Crystals that contain antimony and their calculated volume per atom and density

Calculations with PBE+D3(BJ) in the unnamed code supply the volume per atom and density of 17 crystals that contain antimony, and these values make up the table below.

| crystal | structure | volume per atom (Å³) | density (g/cm³) |
|---|---|---|---|
| TaSbH8 | Pmmm | 9.0 | 5.731 |
| B7SbN8 | P-6m2 | 10.7 | 3.005 |
| Al3B5Sb8 | P3m1 | 19.9 | 5.798 |
| VSbSe4 | P-6m2 | 22.3 | 6.076 |
| Sb4Se3S3 | P2/m | 25.7 | 5.302 |
| AgSbCl4 | C2/m | 27.0 | 3.803 |
| NbSbTe4 | P-6m2 | 27.7 | 7.237 |
| Ga2SbBr | Cm | 28.4 | 4.982 |
| Sb4Te3Se2S | P1 | 28.6 | 6.145 |
| Sb4Te3Se3 | C2/m | 29.3 | 6.274 |
| Sb4Te3Se3 | Pm | 29.5 | 6.233 |
| Bi2Sb2Te3Se3 | Cm | 29.9 | 7.121 |
| Bi3SbTe3Se3 | Cm | 30.4 | 7.471 |
| Bi2Sb2Te5Se | Cm | 31.7 | 7.218 |
| Bi2Sb4Te9 | C2/m | 32.2 | 7.056 |
| Bi4Sb2Te9 | Cm | 33.0 | 7.484 |
| Bi3SbTe6 | Cm | 33.1 | 7.590 |

The highest density in the table belongs to Bi3SbTe6 (7.590 g/cm³), the lowest to B7SbN8 (3.005 g/cm³). A larger volume per atom is generally accompanied by a higher density in this table. The tendency does not hold in every case. Compare Ga2SbBr and VSbSe4: the former has the larger volume per atom (28.4 Å³ against 22.3 Å³), but its density is lower (4.982 g/cm³ against 6.076 g/cm³). The density of a crystal is its mean atomic mass divided by its volume per atom. With the mass in u and the volume in Å³, multiplying the quotient by 1.6605 gives the density in g/cm³. For the 10 crystals that contain tellurium, the mean density amounts to 6.983 g/cm³, compared with 4.957 g/cm³ for the remainder of the table.